Computed electron affinity, ionisation energy and mean nearest-neighbour distance for films with (010) faces

The table lists the electron affinity, ionisation energy and mean nearest-neighbour distance of 13 films with (010) faces, calculated with r2SCAN in the unnamed plane-wave code.

| crystal | crystal structure | film | electron affinity (eV) | ionisation energy (eV) | mean nearest-neighbour distance (Å) |
|---|---|---|---|---|---|
| SiGeO4(010) | Cmmm | 12.3 Å | 4.97 | 8.1 | 1.788 |
| CsCN(010) | Amm2 | 14.4 Å | 1.16 | 6.0 | 1.868 |
| MgZn3O4(010) | Cm | 4.9 Å | 3.59 | 5.9 | 1.895 |
| MgZnO2(010) | Pmc2_1 | 16.8 Å | 3.01 | 5.2 | 1.940 |
| LuTaO4(010) | Pc | 10.1 Å | 3.46 | 7.6 | 1.968 |
| YS2(010) | C2/m | 4.3 Å | 3.23 | 5.6 | 2.423 |
| AlGaIn4As6(010) | Cm | 12.6 Å | 4.01 | 5.1 | 2.523 |
| Sc2TeS2(010) | Immm | 5.1 Å | 3.86 | 5.9 | 2.537 |
| In5Sb2AsP2(010) | Cm | 6.5 Å | 4.42 | 5.1 | 2.617 |
| Sr2ZnBiP(010) | P2_1/m | 6.7 Å | 2.90 | 3.9 | 2.666 |
| Sc2GeTe3Se(010) | Imm2 | 5.8 Å | 4.12 | 4.8 | 2.704 |
| TlAgSe(010) | Pnma | 6.9 Å | 3.74 | 4.9 | 2.738 |
| Pb3Se2S(010) | Immm | 12.1 Å | 3.15 | 4.6 | 2.808 |

Crystals with a higher ionisation energy tend to have a smaller mean nearest-neighbour distance. A counterexample is Sc2TeS2(010), whose ionisation energy of 5.9 eV is higher than the 5.2 eV of MgZnO2(010), while its mean nearest-neighbour distance, 2.537 Å, is larger than the 1.940 Å found for MgZnO2(010). At the extremes of mean nearest-neighbour distance stand Pb3Se2S(010) with 2.808 Å and SiGeO4(010) with 1.788 Å.